## Elastic constant C44 and longitudinal speed of sound of crystals of two elements

Using UPET with PET-OMat-S, we computed the elastic constant C44 and longitudinal speed of sound of 8 crystals of two elements. The table summarizes the results.

```
crystal,structure,C44 (GPa),longitudinal speed of sound (km/s)
Zr3Hf,Cu3Au type,44,3.972
NiW3,Cu3Au type,150,4.638
LiHf2,I4/mmm,41,2.876
Lu2O3,P-3m1,85,4.582
Cu2C,antifluorite,56,6.120
TaMo2,CdI2 type,99,5.275
AgAu7,Fm-3m,16,2.860
Zn3In2,R-3m,12,2.970
```

Of all entries, Cu2C has the highest longitudinal speed of sound, at 6.120 km/s, and AgAu7 the lowest, at 2.860 km/s. On the whole, entries whose elastic constant C44 is higher also show a higher longitudinal speed of sound. Compare NiW3 and Cu2C: NiW3 has the higher elastic constant C44, 150 GPa against 56 GPa, yet its longitudinal speed of sound of 4.638 km/s is lower than the 6.120 km/s found for Cu2C.